For 15 crystals that contain iron, maximum atomic spin moment and degree of spin polarisation near the Fermi level were computed at the optB88-vdW level with VASP 6.6.1, as listed below. Geometry relaxation was done separately, with PBEsol. The mean atomic mass is derived from the composition alone, not from the calculations.

| crystal | structure | max. spin moment of an atom (μB) | degree of spin polarisation (%) | mean atomic mass (u) |
|---|---|---|---|---|
| FeAu7 | Fm-3m | 2.949 | 66 | 179.33 |
| Fe2CoNi2Pt3 | Pmmm | 2.929 | 44 | 109.16 |
| Fe2Ni3Pt3 | P4mm | 2.964 | 56 | 109.13 |
| FeCoNiPt | Pmmm | 2.821 | 37 | 92.14 |
| CrFeSb2 | P-3m1 | 2.575 | 51 | 87.84 |
| MnFe2Co5Pt2 | P4mm | 2.673 | 17 | 85.15 |
| Fe3Co2Pt | P4/mmm | 2.717 | 56 | 80.08 |
| Fe6AgPt | P4/mmm | 2.573 | 52 | 79.75 |
| Fe2CoNi4Pt | Pmmm | 2.798 | 47 | 75.06 |
| FeCo2Pd | P2_1/m | 2.573 | 71 | 70.03 |
| Fe2CoNi4Pd | Pmmm | 2.806 | 53 | 63.98 |
| FeCo | P2_1/m | 2.501 | 64 | 57.39 |
| Fe3Co2Ni | P4/mmm | 2.672 | 76 | 57.35 |
| Ca2FeMoSi2 | P-4m2 | 2.054 | 24 | 48.02 |
| Mn2Fe2N | Cmmm | 1.951 | 11 | 47.11 |

The maximum atomic spin moment is largest for Fe2Ni3Pt3 at 2.964 μB and smallest for Mn2Fe2N at 1.951 μB. Crystals with a higher mean atomic mass mostly have a larger maximum atomic spin moment as well. Compare CrFeSb2 with Fe2CoNi4Pd: mean atomic mass 87.84 u and 63.98 u, maximum atomic spin moment 2.575 μB and 2.806 μB. Here the higher mean atomic mass comes with the smaller maximum atomic spin moment. 6 entries contain nickel. Their maximum atomic spin moment averages 2.832 μB, compared with 2.507 μB for the others.